### Computed defect formation energy and maximum atomic spin moment across gallium vacancies

We report the defect formation energy and maximum atomic spin moment of 7 gallium vacancies, calculated at the PBE level with VASP 6.6.1.

| crystal | crystal structure | defect | defect formation energy (eV) | max. spin moment of an atom (μB) |
|---|---|---|---|---|
| Ga2FeSe4 | P-42m | Ga vacancy, cell of 27 atoms | 2.41 | 3.30 |
| GaInCuO4 | R3m | Ga vacancy, cell of 27 atoms | 4.46 | 0.64 |
| AlGa5N6 | Cm | Ga vacancy (site 4 of 5), cell of 35 atoms | 6.97 | 0.43 |
| Al3GaO6 | R3 | Ga vacancy, cell of 39 atoms | 8.39 | 0.41 |
| AlGaO3 | Cm | Ga vacancy (6-fold site), cell of 29 atoms | 9.12 | 0.42 |
| Ga2SiO5 | Pnma | Ga vacancy (6-fold site), cell of 31 atoms | 9.78 | 0.53 |
| Sc2GaN3 | P3m1 | Ga vacancy (site 1 of 2), cell of 35 atoms | 6.23 | 0.53 |

In general, defect formation energy falls as maximum atomic spin moment rises in this set. This does not hold for the Ga vacancy in Ga2SiO5 and the Ga vacancy in Al3GaO6: the Ga vacancy in Ga2SiO5 has the larger maximum atomic spin moment (0.53 μB against 0.41 μB), but its defect formation energy is higher (9.78 eV against 8.39 eV). All defects are neutral, and their energies refer to atoms exchanged with the pure elements.